### Calculated formation energy and volume per atom of crystals of space group P-4m2

The table below lists the formation energy and volume per atom of 14 crystals of space group P-4m2, as they were calculated with SCAN in VASP 6.6.1. Unlike the other columns, the mean atomic mass was not calculated but taken from the chemical formula.

```json
[
  {"crystal": "SnC3", "formation energy (eV/atom)": 1.527, "volume per atom (Å³)": 10.26, "mean atomic mass (u)": 38.7},
  {"crystal": "GeC3", "formation energy (eV/atom)": 0.853, "volume per atom (Å³)": 8.65, "mean atomic mass (u)": 27.2},
  {"crystal": "B2BiAs", "formation energy (eV/atom)": 0.503, "volume per atom (Å³)": 16.92, "mean atomic mass (u)": 76.4},
  {"crystal": "In2SbAs", "formation energy (eV/atom)": -0.228, "volume per atom (Å³)": 31.36, "mean atomic mass (u)": 106.6},
  {"crystal": "ZnPbTe2", "formation energy (eV/atom)": -0.251, "volume per atom (Å³)": 36.51, "mean atomic mass (u)": 131.9},
  {"crystal": "Ga3InAs4", "formation energy (eV/atom)": -0.345, "volume per atom (Å³)": 24.03, "mean atomic mass (u)": 78.0},
  {"crystal": "Ga3InP4", "formation energy (eV/atom)": -0.406, "volume per atom (Å³)": 21.47, "mean atomic mass (u)": 56.0},
  {"crystal": "Ga3InN4", "formation energy (eV/atom)": -0.455, "volume per atom (Å³)": 12.33, "mean atomic mass (u)": 47.5},
  {"crystal": "Zr2AlSb3", "formation energy (eV/atom)": -0.637, "volume per atom (Å³)": 22.37, "mean atomic mass (u)": 95.8},
  {"crystal": "Ti2Al2Cu2PdPt", "formation energy (eV/atom)": -0.811, "volume per atom (Å³)": 13.97, "mean atomic mass (u)": 72.3},
  {"crystal": "Ti2Al2Cu2PtIr", "formation energy (eV/atom)": -0.904, "volume per atom (Å³)": 13.77, "mean atomic mass (u)": 83.0},
  {"crystal": "Y2AlInN4", "formation energy (eV/atom)": -1.174, "volume per atom (Å³)": 14.88, "mean atomic mass (u)": 47.0},
  {"crystal": "NbVO4", "formation energy (eV/atom)": -2.790, "volume per atom (Å³)": 9.96, "mean atomic mass (u)": 34.6},
  {"crystal": "HfTiO4", "formation energy (eV/atom)": -3.553, "volume per atom (Å³)": 10.33, "mean atomic mass (u)": 48.4}
]
```

Of all the crystals listed, ZnPbTe2 had the largest volume per atom and GeC3 the smallest. Where the mean atomic mass was higher, the volume per atom was mostly larger too. One exception was Ti2Al2Cu2PtIr: its mean atomic mass was higher than that of Ga3InP4 (83.0 u against 56.0 u), yet its volume per atom, 13.77 Å³, was smaller than the 21.47 Å³ of Ga3InP4. The series Ga3InN4 12.33 Å³, Ga3InP4 21.47 Å³, Ga3InAs4 24.03 Å³ showed a steady rise of the volume per atom as one element was replaced by the next one down its group. Averaged over the 3 crystals that contain arsenic, the volume per atom came to 24.10 Å³, against 15.86 Å³ for the remaining crystals.